## Calculated Poisson's ratio and shear modulus of crystals of the CsCl type

The Poisson's ratio and shear modulus shown below were not measured but calculated, with PET-OMat-S in UPET 0.3.1, for 8 crystals of the CsCl type.

| crystal | Poisson's ratio | shear modulus (GPa) |
|---|---|---|
| CaPd | 0.412 | 10 |
| FeSn | 0.369 | 41 |
| MoSi | 0.359 | 60 |
| ZrRu | 0.305 | 81 |
| TiZn | 0.302 | 51 |
| WMo | 0.289 | 134 |
| HfRu | 0.283 | 99 |
| TiRu | 0.276 | 108 |

In most cases, the crystal with the higher Poisson's ratio of a pair is also the one whose shear modulus is lower, so one property tends to fall as the other rises. The comparison of MoSi with TiZn goes against the trend. Although MoSi has the higher Poisson's ratio of the two, 0.359 rather than 0.302, its shear modulus is higher: 60 GPa against 51 GPa. Averaged over the 3 crystals that contain ruthenium, the Poisson's ratio is 0.288. For all the other crystals, the average is 0.346. Reading down the column, we find that the Poisson's ratio is highest for CaPd, at 0.412, and lowest for TiRu, at 0.276.